**Calculated band gaps of crystals that contain sulfur**

For 14 crystals that contain sulfur, the table shows the band gaps. These were obtained from PBE calculations in GPAW. The structures used here come from an earlier relaxation with PBEsol. The mean atomic mass follows directly from the formula. No calculation is needed for it.

```
crystal,mean atomic mass (u),band gap (eV)
ZrPbS (P4/nmm),110,0.0
LuS (rock salt),104,0.0
CoPb3S4 (Cmmm),101,0.0
InTlS2 (R-3m),96,0.5
ZnHgSeS (R3m),94,0.3
GeSnSeS (Pmc2_1),76,0.7
NaLuS2 (R-3m),66,2.2
WTeS6 (P4/mmm),63,0.0
CeSO (half-Heusler),63,1.2
Fe2SbAsS2 (P2_1),62,0.7
Zr3TiS8 (I-42m),48,0.6
Li2TaNbS6 (R3),48,0.6
ZnBeS2 (P-6m2),35,2.1
ZnSO4 (F-43m),27,4.5
```

The table shows an inverse link. A larger band gap mostly comes with a lower mean atomic mass. NaLuS2 and Zr3TiS8 go against this tendency. The band gap of NaLuS2 is larger, 2.2 eV against 0.6 eV. Yet its mean atomic mass is higher, 66 u against 48 u. The band gap averages 2.3 eV over the 3 crystals that contain zinc. Over the rest it averages 0.6 eV.